Crystals of space group Cm that contain selenium: calculated formation energy and minimum direct gap

In this example we computed the formation energy and minimum direct gap of 6 crystals of space group Cm that contain selenium. Every calculation used r2SCAN+D3(BJ) and was run in GPAW.

| crystal | formation energy (eV/atom) | minimum direct gap (eV) |
|---|---|---|
| GaIn3Se3S | -0.675 | 0.94 |
| Ga2InTeSe2 | -0.569 | 0.90 |
| TiPt2Se4S2 | -0.735 | 0.74 |
| Ga2In4TeSe5 | -0.605 | 0.73 |
| BiSb3Te2Se4 | -0.231 | 0.68 |
| BiSbSe3 | -0.351 | 0.40 |

As a rule, a larger minimum direct gap went along with a lower formation energy in this table. The rule was a tendency, and it had exceptions. Not all crystals followed this. Compared with TiPt2Se4S2, GaIn3Se3S had a larger minimum direct gap, 0.94 eV against 0.74 eV, and still a higher formation energy, -0.675 eV/atom against -0.735 eV/atom.

The mean minimum direct gap was 0.86 eV for the 3 crystals that contain indium and 0.61 eV for all the others. The minimum direct gap was largest for GaIn3Se3S at 0.94 eV and smallest for BiSbSe3 at 0.40 eV.